## Densities of states near the Fermi level of crystals of space group P6_3/mmc that contain tin, calculated values

For this sheet I ran LDA (VWN) calculations in FLEUR MaX-R8.1 on 6 crystals of space group P6_3/mmc that contain tin. The table gives the resulting densities of states near the Fermi level. The geometries come from a prior relaxation with PBEsol. The column of mean atomic mass needs no calculation, since the formula determines it.

| crystal | DOS within 0.2 eV of the Fermi level (states/eV per atom) | mean atomic mass (u) |
|---|---|---|
| TaSn | 1.14 | 149.83 |
| TiSn | 0.43 | 83.29 |
| Cu3Sn | 0.26 | 77.34 |
| Fe3Sn | 0.74 | 71.56 |
| Ti3Sn | 1.04 | 65.58 |
| Al3Sn | 0.51 | 49.91 |

Sorting the crystals by density of states near the Fermi level does not bring their mean atomic mass into any recognisable order. The density of states near the Fermi level ranges from 0.26 states/eV per atom for Cu3Sn up to 1.14 states/eV per atom for TaSn.